Here are 14 single layers. The columns show electron affinity and ionisation energy. These are calculated values. The method is PBEsol, and the program is VASP 6.6.1. The structures came from an earlier relaxation. That relaxation used PBE.

```
crystal  electron affinity (eV)  ionisation energy (eV)
MgCdCl4                     3.9                    7.95
WMoO4                       5.5                    6.56
ZrBrN                       4.7                    6.49
ZrHf3S8                     5.2                    6.41
SnBrN                       5.0                    6.35
TiBrN                       5.8                    6.31
HfBrN                       4.1                    6.18
PtSnS4                      4.9                    6.12
As2S3                       3.8                    6.02
SiSe2                       3.3                    5.98
V2Sn3O8                     3.5                    5.70
In2TlI3                     2.8                    4.97
MoTe2                       3.9                    4.96
Ge4Se3S                     3.5                    4.65
```

MgCdCl4 has the highest ionisation energy in the table, at 7.95 eV. Ge4Se3S has the lowest, at 4.65 eV. Compare the electron affinity with the ionisation energy. Crystals with a larger electron affinity mostly have a higher ionisation energy too. This is a tendency, not a rule. Not every pair fits. TiBrN has the larger electron affinity, 5.8 eV compared with 3.9 eV for MgCdCl4. Its ionisation energy, 6.31 eV, is lower than the 7.95 eV of MgCdCl4.